## Calculated mean nearest-neighbour distance, lattice parameter b and density for crystals of space group Pmmn that contain antimony

I calculated the mean nearest-neighbour distance, lattice parameter b and density of 6 crystals of space group Pmmn that contain antimony with PET-OMAD-S. The program used was UPET 0.3.1. The results are collected in the table. The mean atomic mass is not a calculated result. It follows directly from the chemical formula.

```
crystal,mean nearest-neighbour distance (Å),mean atomic mass (u),b (Å),density (g/cm³)
InSb,3.003,118.3,6.0056,7.37
Ag3Sb,2.908,111.3,5.9644,9.93
Ni3Sb,2.555,74.5,5.2444,9.95
CdSnSbI,3.061,119.9,4.2705,6.75
CdSnSbBr,3.031,108.2,4.2571,6.59
CdSnSbCl,3.009,97.1,4.2256,6.21
```

CdSnSbI has a mean nearest-neighbour distance of 3.061 Å. This is the largest mean nearest-neighbour distance in the table. Ni3Sb has the smallest mean nearest-neighbour distance, at 2.555 Å. In most cases, a higher density goes with a smaller mean nearest-neighbour distance. Comparing CdSnSbI and CdSnSbCl shows an exception. The density is higher for CdSnSbI (6.75 g/cm³) than for CdSnSbCl (6.21 g/cm³). The mean nearest-neighbour distance, however, is larger for CdSnSbI (3.061 Å) than for CdSnSbCl (3.009 Å). The series CdSnSbCl 3.009 Å, CdSnSbBr 3.031 Å, CdSnSbI 3.061 Å follows one group of the periodic table downward. The mean nearest-neighbour distance becomes larger at every step.